**Point defects in crystals that contain zirconium and their calculated maximum shift of a host atom, defect formation energy and outward shift of the neighbours**

The table below lists the maximum shift of a host atom, defect formation energy and outward shift of the neighbours of 9 point defects in crystals that contain zirconium, all calculated with PET-OMat-S in UPET 0.3.1.

| crystal | crystal structure | defect | max. shift of a host atom (Å) | defect formation energy (eV) | mean outward shift of neighbours (Å) |
|---|---|---|---|---|---|
| ZrSi2Ge3N8 | R-3m | N vacancy (next to 3 Ge and 1 Si), cell of 27 atoms | 1.14 | 2.183 | 0.27 |
| Zr4HfC2N3 | R3m | Zr vacancy (site 1 of 4), cell of 29 atoms | 0.12 | 5.149 | 0.11 |
| ZrNbFe4 | F-43m | Zr-on-Fe antisite, cell of 24 atoms | 0.10 | 1.527 | 0.08 |
| ZrC | rock salt | C vacancy, cell of 31 atoms | 0.08 | -0.674 | 0.08 |
| ZrTi4N5 | C2/m | Zr-on-Ti antisite (site 1 of 2), cell of 30 atoms | 0.06 | 0.249 | 0.05 |
| Zr4O | R-3 | O vacancy (site 1 of 2), cell of 29 atoms | 0.04 | 0.112 | 0.01 |
| Zr3Sn | Pm-3n | Sn vacancy, cell of 31 atoms | 0.03 | 3.905 | 0.00 |
| Zr6CN5 | Cmmm | C-on-N antisite (site 2 of 3), cell of 24 atoms | 0.02 | 1.555 | -0.02 |
| Zr3HfO8 | Pmm2 | Hf-on-Zr antisite (site 2 of 2), cell of 24 atoms | 0.02 | -0.264 | -0.01 |

Crystals with a larger outward shift of the neighbours mostly have a larger maximum shift of a host atom as well. Of all the crystals in the table, the N vacancy in ZrSi2Ge3N8 has the largest outward shift of the neighbours, 0.27 Å, and the C-on-N antisite in Zr6CN5 the smallest, -0.02 Å.

We consider neutral defects only, with energies for atoms exchanged with the pure elements.